Below are PBE values of formation energy, density and density of states near the Fermi level for 7 crystals that contain barium, all calculated with CP2K. Densities obtained with PBE are usually slightly low, because the volumes come out slightly larger than measured. Whether each of these crystals can actually be made is not settled by such calculations, and some are known only in theory.

| crystal | structure | formation energy (eV/atom) | density (g/cm³) | DOS within 0.2 eV of the Fermi level (states/eV per atom) |
|---|---|---|---|---|
| Ba2NbBiO6 | P4/mmm | −2.317 | 6.8 | 0.110 |
| BaBiO3 | cubic perovskite | −1.749 | 7.4 | 0.172 |
| BaRu2PbO6 | Imm2 | −1.337 | 8.1 | 0.390 |
| Ba2ZnOsO6 | Fm-3m | −1.930 | 7.5 | 0.461 |
| BaPd2As2 | P4/mmm | −0.705 | 7.3 | 0.462 |
| BaSrPt2As2 | P-3m1 | −0.970 | 8.2 | 0.691 |
| BaNi2As2 | I4/mmm | −0.626 | 6.5 | 0.778 |

- BaNi2As2 has the highest density of states near the Fermi level (0.778 states/eV per atom) and Ba2NbBiO6 the lowest density of states near the Fermi level (0.110 states/eV per atom).
- The formation energy is usually higher where the density of states near the Fermi level is higher.
- The trend does not hold for Ba2ZnOsO6 and BaBiO3, among others: Ba2ZnOsO6 has the higher density of states near the Fermi level of the two (0.461 states/eV per atom against 0.172 states/eV per atom) but a lower formation energy (−1.930 eV/atom against −1.749 eV/atom).
- The mean density of states near the Fermi level is 0.283 states/eV per atom among the 4 crystals that contain oxygen and 0.644 states/eV per atom among the rest.